### Point defects in crystals that contain lithium: change in volume per atom and distance to the site's neighbours

The table below lists the change in volume per atom and distance to the site's neighbours of 12 point defects in crystals that contain lithium. All values were calculated with SevenNet-0 in SevenNet.

| crystal | crystal structure | defect | change in volume (%) | mean distance to neighbours (Å) |
|---|---|---|---|---|
| LiMg6GaO8 | P4/mmm | In-doped, cell of 32 atoms | 4.3 | 2.213 |
| Na2LiC3N3O3 | Cm | P-doped, cell of 36 atoms | 8.4 | 1.614 |
| LiAl10CuO16 | P2/m | Zn-doped, cell of 28 atoms | 1.4 | 1.963 |
| Li5GaTeN2 | P4/mmm | As-doped, cell of 36 atoms | −2.8 | 2.785 |
| Li4HN | I4_1/a | C-doped, cell of 24 atoms | 3.8 | 2.172 |
| Li2TaNbO6 | R-3 | W-doped, cell of 40 atoms | −0.2 | 1.969 |
| LiO | P6_3/mmc | N-doped, cell of 32 atoms | 0.3 | 1.381 |
| LiF | I4/mmm | Zn-doped, +0.5% biaxial strain in the (001) plane, cell of 32 atoms | 1.4 | 2.070 |
| Li2Se | antifluorite | As-doped, cell of 48 atoms | −0.4 | 2.540 |
| BaLiP | P-62m | 16.7% Se | 3.1 | 3.354 |
| Li3N | P6/mmm | O-doped, cell of 32 atoms | −2.0 | 2.103 |
| LiAlO2 | R-3m | F-doped, −0.75% biaxial strain in the (0001) plane, cell of 28 atoms | 3.9 | 2.154 |

For this set of crystals, knowing the distance to the site's neighbours says little about the change in volume per atom.